For 18 crystals that contain zinc we collect here the band gaps, obtained from calculations with PBE0 in VASP. These calculations start from structures previously relaxed with r2SCAN. The mean atomic mass column needs no calculation, since it is fixed by the formula of each crystal.

```json
[
  {"crystal": "ZnPb3SeS3", "structure": "Pm", "mean atomic mass (u)": 107.77, "band gap (eV)": 2.3},
  {"crystal": "ZnSnSb2", "structure": "I-42d", "mean atomic mass (u)": 106.90, "band gap (eV)": 1.2},
  {"crystal": "Zn2TeSe", "structure": "R3m", "mean atomic mass (u)": 84.33, "band gap (eV)": 2.2},
  {"crystal": "Zn5Te2Se2S", "structure": "Imm2", "mean atomic mass (u)": 77.21, "band gap (eV)": 2.6},
  {"crystal": "ZnSiSbAs", "structure": "I2_12_12_1", "mean atomic mass (u)": 72.54, "band gap (eV)": 1.6},
  {"crystal": "ZnCd5SeS5", "structure": "P31m", "mean atomic mass (u)": 72.23, "band gap (eV)": 2.9},
  {"crystal": "ZnSe", "structure": "P4_2/mnm", "mean atomic mass (u)": 72.18, "band gap (eV)": 3.2},
  {"crystal": "BaSrZnP2", "structure": "Cmc2_1", "mean atomic mass (u)": 70.46, "band gap (eV)": 2.0},
  {"crystal": "ZnCu2SnSeS3", "structure": "C2", "mean atomic mass (u)": 60.79, "band gap (eV)": 1.9},
  {"crystal": "Zn5Se2S3", "structure": "Cm", "mean atomic mass (u)": 58.10, "band gap (eV)": 3.6},
  {"crystal": "Mg3ZnSe4", "structure": "P-43m", "mean atomic mass (u)": 56.77, "band gap (eV)": 3.8},
  {"crystal": "Sc2ZnS4", "structure": "spinel", "mean atomic mass (u)": 40.50, "band gap (eV)": 2.3},
  {"crystal": "Mg3ZnCd2O6", "structure": "Pm", "mean atomic mass (u)": 38.26, "band gap (eV)": 3.1},
  {"crystal": "MgSc4ZnS8", "structure": "F-43m", "mean atomic mass (u)": 37.57, "band gap (eV)": 2.7},
  {"crystal": "Mg3Zn2CdO6", "structure": "Pm", "mean atomic mass (u)": 34.34, "band gap (eV)": 3.5},
  {"crystal": "V2Zn3O8", "structure": "Cmce", "mean atomic mass (u)": 32.77, "band gap (eV)": 5.0},
  {"crystal": "Mg2ZnO3", "structure": "P-6m2", "mean atomic mass (u)": 27.00, "band gap (eV)": 4.4},
  {"crystal": "Mg2ZnO3", "structure": "P6_3/mmc", "mean atomic mass (u)": 27.00, "band gap (eV)": 4.6}
]
```

There is a general tendency for the band gap to be smaller where the mean atomic mass is higher. Compare Zn5Te2Se2S with ZnCu2SnSeS3. Although Zn5Te2Se2S has the higher mean atomic mass (77.21 u versus 60.79 u), its band gap of 2.6 eV is larger than that of ZnCu2SnSeS3, which is 1.9 eV. In this set, no crystal exceeds V2Zn3O8 in band gap (5.0 eV), and none falls below ZnSnSb2 (1.2 eV).